Each row is one of 15 films with (11-20) faces. The columns give ionisation energy, electron affinity and minimum direct gap. Every value was calculated with PW91, using SIESTA. Structure relaxation used a different method: PBE.

```
crystal            crystal structure                    film  ionisation energy (eV)  electron affinity (eV)  minimum direct gap (eV)
AlBN2(11-20)                    P3m1                   7.2 Å                    4.98                     2.5                      2.5
Sc3Al2InN6(11-20)                  –  9 Å, In at the surface                    3.60                     3.1                      0.6
Si5Ge(11-20)                    P3m1         5.9 Å, H-capped                    4.89                     3.3                      1.5
ZnBeO2(11-20)                   P3m1                   4.5 Å                    6.14                     3.4                      2.8
AlGa2SbP2(11-20)                P3m1                   4.1 Å                    5.33                     3.5                      1.9
Al3GaInAs5(11-20)                R3m                   8.2 Å                    5.16                     3.9                      1.5
Cd5Te2Se2S(11-20)                R3m                   6.7 Å                    5.58                     4.0                      1.6
Al2PN(11-20)                    P3m1                  12.2 Å                    4.81                     4.0                      0.8
ScAlInN3(11-20)                 P3m1                   6.3 Å                    4.36                     4.2                      0.2
InBPN(11-20)                    P3m1                   6.8 Å                    4.82                     4.3                      0.5
ZnSiN2(11-20)                    R3m                   4.6 Å                    5.44                     4.4                      1.4
SiC3(11-20)                      R3m                   5.7 Å                    5.00                     4.5                      0.5
AlGaAsN(11-20)                  P3m1                   5.4 Å                    5.05                     4.5                      0.9
AlInSbAs(11-20)                  R3m                   6.5 Å                    4.84                     4.6                      0.3
AlInCdO4(11-20)                  R3m                   6.7 Å                    6.05                     4.8                      1.3
```

The ionisation energy and the minimum direct gap tend to rise together. Crystals with a higher ionisation energy mostly have a larger minimum direct gap. AlInCdO4(11-20) goes against this trend. Its ionisation energy is higher than that of AlBN2(11-20), 6.05 eV against 4.98 eV. Yet its minimum direct gap is smaller, 1.3 eV against 2.5 eV. Split the table by whether the crystals contain indium. The 6 that do average 0.7 eV in minimum direct gap. The rest average 1.5 eV.